The following table gathers 7 crystals of space group P-3m1. For each of them, the elastic constant C13, minimum optical phonon frequency and effective electron mass were obtained by calculation with PBEsol in VASP 6.6.1.

\begin{tabular}{lrrr}
\hline
crystal & C13 (GPa) & min. optical phonon at Γ (cm⁻¹) & electron mass (mₑ) \\
\hline
LiGaS2 & 19 & 149 & 0.38 \\
Ba3ZrSn2O9 & 96 & 93 & 0.33 \\
YGaCu2O4 & 104 & 45 & 0.44 \\
CsAu3S2 & 9 & 41 & 0.34 \\
Sc3C2F & 51 & 77 & 0.27 \\
SrMg2Bi2 & 20 & 55 & 0.04 \\
Ge2PbTe3 & 37 & -36 & 0.08 \\
\hline
\end{tabular}

Of all the crystals in the table, YGaCu2O4 has the highest elastic constant C13, 104 GPa, and CsAu3S2 the lowest, 9 GPa. For the crystals at hand, the effective electron mass does not follow the elastic constant C13 in any recognisable way.

A minus sign in front of a phonon frequency in this table marks it as imaginary, and an imaginary frequency shows that this form of the structure is not stable.